Results for crystals of space group P3m1 that contain sulfur: density, mean nearest-neighbour distance and band gap

Calculations with PBEsol in VASP 6.6.1 were carried out for 15 crystals of space group P3m1 that contain sulfur, and the resulting density, mean nearest-neighbour distance and band gap are collected below. The mean atomic mass follows directly from the formula of each crystal and is not a calculated result.

```
crystal      mean atomic mass (u)  density (g/cm³)  mean nearest-neighbour distance (Å)  band gap (eV)
Mg8SeS7                        31              2.3                               2.4523           2.68
Mg3Cd3TeS5                     58              3.9                               2.4987           0.18
Zn5PbTe5S                     100              5.8                               2.5869           0.19
Mg4CdS5                        37              2.7                               2.4551           2.12
HgPb2Te2S                     150              6.6                               2.8289           0.54
MgHg2Se2S                     103              8.0                               2.7410           0.00
Cu2GeTe2S                      81              7.0                               2.6024           0.00
Mg2Hg4Te3S3                   111              6.4                               2.6266           0.00
Y2Nb2SeSN4                     53              5.9                               2.1974           0.00
AlAgS2                         50              4.6                               2.3972           1.79
Be2Cd4Se3S3                    67              4.9                               2.3697           0.94
Mg4Se3S                        46              3.0                               2.5183           2.65
Hg3TeS2                       132              7.7                               2.5864           0.00
CdHg4S5                       108              7.0                               2.5431           0.00
Hg6TeSe4S                     140              7.9                               2.6418           0.00
```

Crystals with a larger mean nearest-neighbour distance tend to have a higher mean atomic mass as well, though not without exceptions. One departure from this is found for Mg4Se3S compared with Be2Cd4Se3S3. The mean nearest-neighbour distance is larger for Mg4Se3S (2.5183 Å against 2.3697 Å), but the mean atomic mass is lower (46 u against 67 u).

Measured band gaps are usually larger than those calculated with PBEsol.